# Mean nearest-neighbour distance and work function of films with (311) faces

Listed here are 17 films with (311) faces with their mean nearest-neighbour distance and work function. The values come from calculations with PBEsol, run in the unnamed plane-wave code.

| crystal | crystal structure | film | mean nearest-neighbour distance (Å) | work function (eV) |
|---|---|---|---|---|
| Pd3Sn(311) | Cu3Au type | 6.0 Å | 2.688 | 4.60 |
| Mg2Si(311) | antifluorite | 22.9 Å | 2.664 | 3.72 |
| InPt3(311) | Cu3Au type | 4.8 Å | 2.626 | 4.90 |
| Rh(311) | fcc | 11.4 Å | 2.612 | 4.96 |
| Mg2Ge(311) | antifluorite | 5.8 Å | 2.572 | 4.23 |
| CoRh4(311) | – | 11 Å, Co at the surface | 2.546 | 4.60 |
| Cu3Pd(311) | Cu3Au type | 6.6 Å | 2.485 | 4.80 |
| Cu(311) | fcc | 10.8 Å | 2.467 | 4.54 |
| Al2Pt(311) | antifluorite | 7.1 Å | 2.466 | 4.53 |
| Al3NiPt2(311) | – | 7 Å, Ni at the surface | 2.453 | 4.30 |
| GaFe3(311) | Cu3Au type | 5.4 Å | 2.429 | 4.41 |
| Ni3Ge(311) | Cu3Au type | 5.3 Å | 2.374 | 4.67 |
| MnNi3(311) | Cu3Au type | 4.2 Å | 2.338 | 4.77 |
| FeNi3(311) | Cu3Au type | 4.2 Å | 2.330 | 4.81 |
| MoO2(311) | fluorite | 8.9 Å | 1.988 | 4.59 |
| Cu2O(311) | Pn-3m | 7.6 Å | 1.827 | 5.38 |
| ThB6(311) | Pm-3m | 4.9 Å | 1.819 | 4.27 |

Of the crystals listed, Cu2O(311) has the largest work function, 5.38 eV, and Mg2Si(311) the smallest, 3.72 eV. Sorting the table by mean nearest-neighbour distance does not bring the work functions into any clear order. Averaged over the 3 crystals that contain copper, the work function is 4.91 eV, against 4.53 eV for the rest.